Calculations with the unnamed code at the PBE level yielded the density and shortest interatomic distance reported below for 10 elemental crystals.

| crystal | structure | density (g/cm³) | shortest distance (Å) |
|---|---|---|---|
| Pt | fcc | 20.70 | 2.81 |
| Ge | diamond | 5.04 | 2.50 |
| Ge | I4/mmm | 4.77 | 2.49 |
| Ba | bcc | 3.60 | 4.35 |
| Y | diamond | 3.38 | 3.05 |
| As | I4_132 | 2.91 | 2.47 |
| P | I4_132 | 1.81 | 2.16 |
| Mg | hcp | 1.76 | 3.19 |
| Ca | diamond | 0.83 | 3.73 |
| Li | diamond | 0.45 | 2.56 |

The shortest interatomic distance is largest for Ba (4.35 Å) and smallest for P (2.16 Å). No systematic connection between the density and the shortest interatomic distance is apparent in these data.